**Table of density of states near the Fermi level, density and volume per atom for crystals of two elements**

Calculations with LDA in SIESTA 5.4.2 gave the density of states near the Fermi level, density and volume per atom listed here for 8 crystals of two elements. The mean atomic mass is taken from the formula rather than from the calculations.

```
crystal     structure  DOS within 0.2 eV of the Fermi level (states/eV per atom)  density (g/cm³)  volume per atom (Å³)  mean atomic mass (u)
AlCo3            Pmmn                                                       1.38            7.999                10.576                  50.9
PtRu          WC type                                                       1.33           17.599                13.972                 148.1
AuPd             R-3m                                                       0.65           16.360                15.397                 151.7
WN           wurtzite                                                       0.65           14.401                11.406                  98.9
Nb2Ge       CdI2 type                                                       0.57            8.147                17.559                  86.1
GaIn        CsCl type                                                       0.40            7.108                21.555                  92.3
ZrPb2            Cmcm                                                       0.36           11.506                24.324                 168.5
Be2Si    antifluorite                                                       0.13            2.171                11.755                  15.4
```

- Crystals with a higher mean atomic mass mostly have a higher density as well.
- ZrPb2 and PtRu go against this tendency. The mean atomic mass of ZrPb2 is higher (168.5 u against 148.1 u), yet its density is lower: 11.506 g/cm³ against 17.599 g/cm³.
- The volume per atom of ZrPb2 is 24.324 Å³, against 13.972 Å³ for PtRu. This explains why ZrPb2 is the less dense crystal despite its heavier atoms, since density is mean atomic mass over volume per atom.
- The highest density in the table belongs to PtRu, at 17.599 g/cm³, and the lowest to Be2Si, at 2.171 g/cm³.

With LDA, calculated volumes usually fall slightly below measured values. The densities are correspondingly slightly high.